### Results for crystals that contain niobium: mean nearest-neighbour distance, density of states near the Fermi level and Fermi velocity

The following 12 crystals that contain niobium were calculated with PBEsol. The program was the unnamed code. The table shows their mean nearest-neighbour distance, density of states near the Fermi level and Fermi velocity. The mean atomic mass depends only on the formula. It is therefore not an outcome of the calculations.

| crystal | structure | mean atomic mass (u) | mean nearest-neighbour distance (Å) | DOS within 0.2 eV of the Fermi level (states/eV per atom) | mean Fermi velocity (×10⁵ m/s) |
|---|---|---|---|---|---|
| Nb3Al | Immm | 76.43 | 2.76 | 0.997 | 3.226 |
| Nb2CuRu | P4/mmm | 87.61 | 2.71 | 0.804 | 3.321 |
| Nb3Ni | Cu3Au type | 84.35 | 2.82 | 1.384 | 3.565 |
| NbWC2 | Pmm2 | 75.19 | 2.20 | 0.607 | 3.663 |
| HfNbGe2 | P4/mmm | 104.16 | 2.64 | 0.600 | 4.031 |
| TiNbB2 | Amm2 | 40.60 | 2.10 | 0.404 | 4.367 |
| TaNbB2 | P-6m2 | 73.87 | 2.21 | 0.152 | 4.761 |
| NbN | NiAs type | 53.46 | 2.19 | 0.200 | 4.761 |
| TiNbC2 | P-3m1 | 41.20 | 2.22 | 0.364 | 4.775 |
| TiNbPC | P4/mmm | 45.94 | 2.33 | 0.492 | 5.978 |
| NbWSi2 | Immm | 83.23 | 2.54 | 0.554 | 6.829 |
| NbW2Mo | Pmmm | 139.13 | 2.74 | 0.420 | 7.676 |

- An inverse trend is visible. Crystals with a higher Fermi velocity mostly show a lower density of states near the Fermi level.
- NbW2Mo is an exception. Its Fermi velocity is higher than that of TaNbB2 (7.676 ×10⁵ m/s against 4.761 ×10⁵ m/s). Yet its density of states near the Fermi level, 0.420 states/eV per atom, is higher than that of TaNbB2, 0.152 states/eV per atom.
- NbWSi2 is a further exception. Its Fermi velocity is higher than that of NbN, 6.829 ×10⁵ m/s against 4.761 ×10⁵ m/s. Yet its density of states near the Fermi level is higher, 0.554 states/eV per atom against 0.200 states/eV per atom.
- The mean Fermi velocity is 6.056 ×10⁵ m/s among the 3 crystals that contain tungsten. It is 4.309 ×10⁵ m/s among all other entries.